This table lists 6 crystals of three elements with their Fermi velocity, formation energy and mean nearest-neighbour distance. All values were calculated with PBE in CP2K 2026.2.

\begin{tabular}{lrrrr}
\hline
crystal & structure & mean Fermi velocity (×10⁵ m/s) & formation energy (eV/atom) & mean nearest-neighbour distance (Å) \\
\hline
ScNbC2 & R-3m & 5.6 & -0.689 & 2.25 \\
Hf2TeN & Pmm2 & 3.7 & -0.764 & 2.51 \\
IrMoSi & half-Heusler & 3.8 & -0.242 & 2.53 \\
TaWGe2 & P4/mmm & 4.9 & 0.521 & 2.60 \\
TiRuSi2 & P4/mmm & 4.4 & -0.410 & 2.66 \\
InAuTe2 & R3m & 4.0 & -0.197 & 2.80 \\
\hline
\end{tabular}

Sorting by formation energy brings out a trend: the mean nearest-neighbour distance is mostly larger where the formation energy is higher, even if not in every case. One exception is ScNbC2: its formation energy is higher than that of Hf2TeN (-0.689 eV/atom against -0.764 eV/atom), yet its mean nearest-neighbour distance is smaller, at 2.25 Å against 2.51 Å. The largest mean nearest-neighbour distance in the table belongs to InAuTe2, at 2.80 Å, and the smallest to ScNbC2, at 2.25 Å.